Density and lattice parameter a of crystals with the Heusler structure

This table gives density and lattice parameter a for 9 crystals with the Heusler structure. The values are not measured. They were calculated with PBEsol, using the unnamed code.

| crystal | density (g/cm³) | a (Å) |
|---|---|---|
| ZrAlGa2 | 6.1 | 6.5533 |
| NdSmMg2 | 4.9 | 7.7649 |
| LiCo2Sn | 8.1 | 5.8527 |
| Ni2AgSn | 10.1 | 6.0882 |
| Al2CuRh | 7.0 | 5.9386 |
| LiCo2Si | 6.4 | 5.4010 |
| TaInRu2 | 13.2 | 6.2996 |
| AlCu2Ag | 8.1 | 5.9970 |
| Al2RhOs | 10.9 | 5.9626 |

There is no clear trend linking the density to the lattice parameter a in this set of crystals. The highest density in the table belongs to TaInRu2 (13.2 g/cm³), and the lowest to NdSmMg2 (4.9 g/cm³).